This table reports calculated volume per atom, formation energy and density for 12 crystals that contain platinum. The calculations used PBE in VASP 6.6.1. The mean atomic mass follows from the formula alone and was not calculated.

| crystal | mean atomic mass (u) | volume per atom (Å³) | formation energy (eV/atom) | density (g/cm³) |
|---|---|---|---|---|
| CoPtRuSi6 (Cmmm) | 58.2 | 14.727 | −0.40 | 6.56 |
| Sr2PtSeO6 (I4/m) | 54.5 | 12.961 | −1.50 | 6.99 |
| Co6PdPtSi8 (R3) | 55.0 | 11.770 | −0.50 | 7.76 |
| CoNi2PtSi2Ge2 (Pm) | 71.6 | 13.677 | −0.42 | 8.69 |
| FeCoNi9Pt (P4mm) | 69.8 | 11.406 | −0.05 | 10.17 |
| Ni2PtSi (Pmm2) | 85.1 | 12.263 | −0.34 | 11.53 |
| PtSi (Pnma) | 111.6 | 15.368 | −0.67 | 12.06 |
| Pt7IrSi6Ge2 (Pm) | 117.0 | 15.595 | −0.62 | 12.46 |
| NiPtRh2Pb8 (P422) | 176.4 | 23.133 | −0.04 | 12.66 |
| Zn2AlPt3 (P4/mmm) | 123.8 | 14.653 | −0.72 | 14.03 |
| Li2Pd7Pt7 (Cm) | 132.8 | 14.991 | −0.23 | 14.71 |
| Pt3As (I4/mmm) | 165.0 | 16.267 | −0.04 | 16.85 |

Crystals with a larger volume per atom tend to have a higher mean atomic mass. CoPtRuSi6 and Ni2PtSi depart from this tendency. CoPtRuSi6 has the larger volume per atom (14.727 Å³ against 12.263 Å³), yet its mean atomic mass (58.2 u) is lower than that of Ni2PtSi (85.1 u). For the 4 crystals that contain cobalt, the volume per atom averages 12.895 Å³. The other crystals average 15.654 Å³. PBE usually gives volumes slightly larger than measured, and hence densities slightly too low.